With PBE in CP2K 2026.2, we calculate the minimum direct gap and formation energy of 11 crystals that contain nitrogen and list them below. The mean atomic mass does not come from the calculations. It follows from the formula.

| crystal | minimum direct gap (eV) | formation energy (eV/atom) | mean atomic mass (u) |
|---|---|---|---|
| AlNO4 (P3_221) | 5.371 | −0.93 | 17.5 |
| Al5P4N (R3m) | 0.598 | −0.59 | 27.3 |
| Al2GaN3 (Cmcm) | 2.444 | −0.94 | 27.6 |
| Sc5GaN6 (Cm) | 1.558 | −1.60 | 31.5 |
| YSc2AlN4 (R3m) | 1.348 | −1.59 | 32.7 |
| InBN2 (R-3m) | 0.531 | 0.93 | 38.4 |
| In3B2N5 (R3m) | 0.425 | 0.25 | 43.6 |
| Y4AlN5 (C2/m) | 1.049 | −1.51 | 45.3 |
| Ga3In4BN8 (Pm) | 0.271 | −0.08 | 49.5 |
| GeSn5N8 (I-4) | 0.388 | 0.41 | 55.6 |
| Ca2AuN (Heusler) | 0.338 | −0.26 | 72.8 |

- Of all entries, AlNO4 shows the largest minimum direct gap (5.371 eV), while Ga3In4BN8 shows the smallest minimum direct gap (0.271 eV).
- Crystals with a larger minimum direct gap mostly have a lower mean atomic mass.
- Compare Sc5GaN6 and Al5P4N. The minimum direct gap of Sc5GaN6 is larger, 1.558 eV against 0.598 eV, but its mean atomic mass is higher: 31.5 u against 27.3 u.
- Likewise, Y4AlN5 has a larger minimum direct gap than InBN2 (1.049 eV against 0.531 eV), and still its mean atomic mass of 45.3 u is higher than the 38.4 u we compute for InBN2.
- If we take the 5 crystals that contain aluminium, their minimum direct gap averages 2.162 eV. The rest average 0.585 eV.